# Table of densities of states near the Fermi level: crystals that contain ruthenium

Below are the densities of states near the Fermi level of 9 crystals that contain ruthenium, as calculated using vdW-DF-cx in SIESTA. All structures were first relaxed at the PBEsol level. Mean atomic masses are taken from the formulae rather than from the calculations.

```json
[
  {"crystal": "Al2NiRu", "structure": "P4/mmm", "mean atomic mass (u)": 53, "DOS within 0.2 eV of the Fermi level (states/eV per atom)": 0.350},
  {"crystal": "CoRuSi4", "structure": "R-3m", "mean atomic mass (u)": 45, "DOS within 0.2 eV of the Fermi level (states/eV per atom)": 0.353},
  {"crystal": "TaNbRuN3", "structure": "Amm2", "mean atomic mass (u)": 69, "DOS within 0.2 eV of the Fermi level (states/eV per atom)": 0.358},
  {"crystal": "NbAl2Ru3", "structure": "P4/mmm", "mean atomic mass (u)": 75, "DOS within 0.2 eV of the Fermi level (states/eV per atom)": 0.396},
  {"crystal": "CoRuSi2", "structure": "P4/mmm", "mean atomic mass (u)": 54, "DOS within 0.2 eV of the Fermi level (states/eV per atom)": 0.451},
  {"crystal": "Ti2NbRu3", "structure": "P4/mmm", "mean atomic mass (u)": 82, "DOS within 0.2 eV of the Fermi level (states/eV per atom)": 0.542},
  {"crystal": "Co2RhRu", "structure": "P3m1", "mean atomic mass (u)": 80, "DOS within 0.2 eV of the Fermi level (states/eV per atom)": 1.072},
  {"crystal": "GaAuRu2", "structure": "P4/mmm", "mean atomic mass (u)": 117, "DOS within 0.2 eV of the Fermi level (states/eV per atom)": 1.227},
  {"crystal": "CoRu", "structure": "R-3m", "mean atomic mass (u)": 80, "DOS within 0.2 eV of the Fermi level (states/eV per atom)": 1.386}
]
```

On the whole, crystals with a higher density of states near the Fermi level also have a higher mean atomic mass. Compare CoRu with Ti2NbRu3: density of states near the Fermi level 1.386 states/eV per atom against 0.542 states/eV per atom, mean atomic mass 80 u against 82 u. Here the higher density of states near the Fermi level comes with a lower mean atomic mass, contrary to the tendency.